## Calculated change in volume per atom and substitution energy for point defects in crystals that contain cobalt

This section looks at 7 point defects in crystals that contain cobalt. For each of them, the change in volume per atom and substitution energy were calculated with PBE, using VASP.

```
crystal	crystal structure	defect	change in volume (%)	substitution energy (eV)
VCoSi	half-Heusler	Ga-doped, cell of 24 atoms	0.944	1.583
Co3NiSi8	Fmmm	Ru-doped, cell of 24 atoms	2.372	0.772
Zr3Co2Ni2Si5	Pmm2	Ru-doped, cell of 24 atoms	1.562	-0.036
CoSi	P2_13	As-doped, cell of 32 atoms	0.998	1.456
Co3IrSi4	R3	Ga-doped, cell of 32 atoms	0.729	0.525
Co4SiGe3	R3	Ga-doped, cell of 32 atoms	0.786	0.435
TaCo2Ir	P4/mmm	Au-doped, cell of 32 atoms	0.551	1.057
```

No clear tendency links the substitution energy to the change in volume per atom in these results. The highest substitution energy is found for Ga-doped VCoSi and the lowest for Ru-doped Zr3Co2Ni2Si5, with values of 1.583 eV and −0.036 eV.